The table below lists the band gaps of 8 crystals that contain antimony, calculated with HSE06 in VASP 6.6.1. The crystal structures used in these calculations had previously been relaxed with PBEsol. The column for the mean atomic mass is derived from the formula of each crystal rather than from the calculations.

```
crystal	mean atomic mass (u)	band gap (eV)
SbI (NiAs type)	124	0.0
SrSb (P-62m)	105	0.0
AlGaBiSb (P3m1)	107	0.3
Ga2InSb3 (I-4m2)	103	0.6
AlGa3Sb4 (Cm)	90	0.9
Al4Ga2Sb3As2P (Pm)	66	1.1
Ca4SbPO (I4mm)	47	1.9
Pb2SbAs3O12 (P312)	53	3.3
```

The band gap and the mean atomic mass tend to move in opposite directions: crystals with a larger band gap mostly show a lower mean atomic mass. Compared with SrSb, AlGaBiSb has the larger band gap (0.3 eV against 0.0 eV) and nevertheless the higher mean atomic mass (107 u against 105 u), contrary to the tendency.